## Table of band gaps, crystals that contain sulfur

For 10 crystals that contain sulfur, the band gaps were calculated in the unnamed plane-wave code with HSE03. The results are tabulated here. Structures: relaxed with rVV10 before these calculations. Unlike the other columns, the mean atomic mass follows directly from the formula.

| crystal | mean atomic mass (u) | band gap (eV) |
|---|---|---|
| TiMoS4 (C2/m) | 45 | 0.0 |
| GeS (Pnma) | 52 | 1.8 |
| WMoS6 (Amm2) | 59 | 0.0 |
| GaSBr (Pmmn) | 61 | 2.1 |
| GeSnSe2S2 (P3m1) | 69 | 0.6 |
| TiSnPb2S6 (Pm) | 77 | 0.0 |
| Ta2Sn2TeSeS6 (P3m1) | 83 | 0.0 |
| LuSBr (Pmmn) | 96 | 3.6 |
| Cd4Te2SeS (Pmm2) | 102 | 0.0 |
| Pb4Te2SeS (Pm) | 149 | 0.9 |

In this set, the mean atomic mass is no guide to the band gap.